Films with (010) faces: calculated work function and density of states near the Fermi level

Using SIESTA at the AM05 level, we have calculated the work function and density of states near the Fermi level of 7 films with (010) faces. The results are collected in the table below. Structural relaxation was carried out beforehand at the PBEsol level.

| crystal | crystal structure | film | work function (eV) | DOS within 0.2 eV of the Fermi level (states/eV per atom) |
|---|---|---|---|---|
| Fe3CoNiPd(010) | Amm2 | 7.3 Å | 4.268 | 1.05 |
| Mn2AsP(010) | Pmc2_1 | 5.9 Å | 3.394 | 0.85 |
| Ag2W3(010) | Fmmm | 8.9 Å | 4.389 | 0.76 |
| WMoSi3Ge(010) | Amm2 | 4.6 Å | 4.278 | 0.67 |
| HfTiSi4(010) | Amm2 | 7.2 Å | 4.220 | 0.64 |
| CoNi2Si3(010) | – | 10 Å, Co at the surface | 4.712 | 0.42 |
| NiPtSi2(010) | Pmc2_1 | 17.3 Å | 4.496 | 0.42 |

A larger work function is, for the most part, accompanied by a lower density of states near the Fermi level. Comparing Ag2W3(010) with HfTiSi4(010) illustrates a departure from the trend. With a work function of 4.389 eV against 4.220 eV, Ag2W3(010) might be expected to follow the pattern, yet its density of states near the Fermi level of 0.76 states/eV per atom is higher than the 0.64 states/eV per atom found for HfTiSi4(010). For Fe3CoNiPd(010) and WMoSi3Ge(010), the work function differs only slightly (4.268 eV versus 4.278 eV), while the density of states near the Fermi level differs clearly (1.05 states/eV per atom versus 0.67 states/eV per atom). The 4 crystals that contain silicon have a mean density of states near the Fermi level of 0.54 states/eV per atom, compared with 0.89 states/eV per atom for the remainder.